What follows is a table of maximum atomic spin moment and maximum gap near the Fermi level for 6 point defects in crystals that contain germanium, computed with vdW-DF-cx in SIESTA. All calculations start from structures already relaxed with r2SCAN.

```
crystal,crystal structure,defect,max. spin moment of an atom (μB),max. gap near the Fermi level (eV)
TiGeO4,I4_1/a,"Nb-doped, cell of 24 atoms",0.29,2.7
MgGeO3,R-3,"Au-doped, cell of 40 atoms",0.48,1.7
Ge3N4,P6_3/m,"Li-doped, cell of 42 atoms",0.61,1.7
Si3GeO8,Immm,"Fe-doped, cell of 36 atoms",1.54,0.7
GeO2,P4_2/mnm,"N-doped, cell of 24 atoms",0.71,0.6
K2GeF6,P-3m1,"F vacancy, cell of 26 atoms",0.49,3.3
```

In general, a larger maximum atomic spin moment goes with a smaller maximum gap near the Fermi level in this table. An exception shows up with Fe-doped Si3GeO8, whose maximum atomic spin moment of 1.54 μB is larger than that of N-doped GeO2 (0.71 μB). Its maximum gap near the Fermi level, 0.7 eV, is nonetheless larger than the 0.6 eV of N-doped GeO2. For Nb-doped TiGeO4 the maximum atomic spin moment is 0.29 μB, the smallest in the set, whereas Fe-doped Si3GeO8 reaches 1.54 μB, the largest.